# Calculated distance to the site's neighbours and change in volume per atom across point defects in crystals that contain antimony

For 12 point defects in crystals that contain antimony, we calculated distance to the site's neighbours and change in volume per atom with SevenNet-0 as implemented in SevenNet 0.13.0, and the results are collected below.

\begin{tabular}{lrrrr}
\hline
crystal & crystal structure & defect & mean distance to neighbours (Å) & change in volume (\%) \\
\hline
Al4SbAs2P & P-42m & N-doped, cell of 64 atoms & 1.9864 & -1.89 \\
Al2SbAs & R3m & Si-doped, cell of 28 atoms & 2.5402 & -0.64 \\
Ga3In3SbAs5 & P3m1 & Ge-doped, cell of 48 atoms & 2.5410 & 0.05 \\
Al5In3Sb8 & Pm & As-doped, cell of 32 atoms & 2.5716 & -1.65 \\
NiSb & NiAs type & 6.25\% Fe & 2.5856 & -0.16 \\
Ga4SbAsP2 & R3m & Sn-doped, cell of 32 atoms & 2.5973 & -0.33 \\
Nb2MnCoSb2 & R3m & Ni-doped, cell of 24 atoms & 2.6372 & 0.26 \\
Ga4In2Sb5P & Pm & Cd-doped, cell of 24 atoms & 2.7909 & -0.56 \\
GaSb & zinc blende & 25\% Cd & 2.8161 & 3.88 \\
SrCu2Sb2 & P4/nmm & 12.5\% Au & 2.8697 & 2.23 \\
GaInSbP & P3m1 & Pb-doped, cell of 36 atoms & 2.8846 & 0.65 \\
SrCaSb & I4/mmm & Sn-doped, cell of 30 atoms & 3.4149 & 0.26 \\
\hline
\end{tabular}

The distance to the site's neighbours and the change in volume per atom move in the same direction for most of these crystals, with a larger distance to the site's neighbours generally meaning a larger change in volume per atom. The tendency does not hold for Cd-doped Ga4In2Sb5P and Ge-doped Ga3In3SbAs5. The distance to the site's neighbours is 2.7909 Å for Cd-doped Ga4In2Sb5P and 2.5410 Å for Ge-doped Ga3In3SbAs5, while the change in volume per atom is -0.56 % and 0.05 % respectively, so the change in volume per atom of Cd-doped Ga4In2Sb5P is smaller. Cd-doped Ga4In2Sb5P and GaSb with 25% Cd have nearly the same distance to the site's neighbours (2.7909 Å and 2.8161 Å), but clearly different changes in volume per atom: -0.56 % against 3.88 %. Taking the 3 crystals that contain aluminium on their own gives a mean change in volume per atom of -1.39 %, against 0.70 % for the others.